Table of density of states near the Fermi level, maximum shift of a host atom and outward shift of the neighbours for point defects in crystals that contain tantalum

Calculated values of density of states near the Fermi level, maximum shift of a host atom and outward shift of the neighbours are given for 12 point defects in crystals that contain tantalum. All calculations were carried out in VASP at the PBEsol level.

| crystal | crystal structure | defect | DOS within 0.4 eV of the Fermi level (states/eV per atom) | max. shift of a host atom (Å) | mean outward shift of neighbours (Å) |
|---|---|---|---|---|---|
| TaN | P-62m | Ta vacancy (3-fold site), cell of 35 atoms | 0.20 | 0.031 | 0.03 |
| TaNbIn2N4 | P-6m2 | In-on-Nb antisite, cell of 32 atoms | 0.21 | 0.099 | 0.10 |
| TiTaC2 | R-3m | Ti vacancy, cell of 27 atoms | 0.25 | 0.079 | 0.06 |
| HfTaNbC3 | Imm2 | Hf-on-Ta antisite, cell of 30 atoms | 0.28 | 0.035 | 0.03 |
| TaNb3N4 | Pmm2 | N vacancy (next to 5 Nb and 1 Ta), cell of 31 atoms | 0.29 | 0.020 | 0.01 |
| Ta4NbC5 | R-3m | Nb vacancy, cell of 39 atoms | 0.30 | 0.075 | 0.03 |
| TiTaAl6 | P4/mmm | Ta vacancy, cell of 31 atoms | 0.32 | 0.132 | -0.01 |
| TaMoN2 | P-3m1 | Ta-on-Mo antisite, cell of 36 atoms | 0.36 | 0.034 | 0.00 |
| Ta3WC2 | P3m1 | C vacancy (next to 3 Ta and 3 W), cell of 23 atoms | 0.49 | 0.042 | 0.00 |
| Ta5Si3 | P6_3/mcm | Si vacancy, cell of 31 atoms | 0.63 | 0.261 | 0.00 |
| Ta2Si | I4/mcm | Si vacancy, cell of 23 atoms | 0.68 | 0.073 | -0.07 |
| Ta6O | C2/m | O vacancy, cell of 27 atoms | 0.76 | 0.292 | -0.07 |

- In general, the density of states near the Fermi level is lower where the outward shift of the neighbours is larger.
- Compare the Ti vacancy in TiTaC2 and the Ta vacancy in TaN: the outward shift of the neighbours is larger for the Ti vacancy in TiTaC2 (0.06 Å against 0.03 Å), whereas the density of states near the Fermi level of the Ti vacancy in TiTaC2 is higher (0.25 states/eV per atom against 0.20 states/eV per atom). This does not follow the tendency.
- The densities of states near the Fermi level range from 0.20 states/eV per atom for the Ta vacancy in TaN to 0.76 states/eV per atom for the O vacancy in Ta6O.
- Averaged over the 4 crystals that contain nitrogen, the density of states near the Fermi level is 0.27 states/eV per atom. For the remaining crystals the mean is 0.46 states/eV per atom.